**Computed density and volume per atom for a set of crystals that contain carbon**

We compute the density and volume per atom of 6 crystals that contain carbon with AM05, using VASP 6.6.1, and collect the results in the table below. Unlike the other columns, the mean atomic mass is not a calculated result. It follows from the formula alone.

| crystal | structure | mean atomic mass (u) | density (g/cm³) | volume per atom (Å³) |
|---|---|---|---|---|
| CO2 | I-42d | 14.67 | 3.2 | 7.71 |
| SiC | rock salt | 20.05 | 4.1 | 8.18 |
| Ti3AlC | Pm-3m | 36.52 | 4.3 | 14.18 |
| TiC | WC type | 29.94 | 4.7 | 10.48 |
| LaRh3C | Pm-3m | 91.93 | 10.4 | 14.69 |
| HfC | rock salt | 95.25 | 13.0 | 12.16 |

A higher mean atomic mass mostly goes with a larger volume per atom in this set. Compared with Ti3AlC, HfC has a higher mean atomic mass (95.25 u against 36.52 u), yet a smaller volume per atom (12.16 Å³ against 14.18 Å³), contrary to the trend. The table spans volume per atom values between 7.71 Å³, for CO2, and 14.69 Å³, for LaRh3C.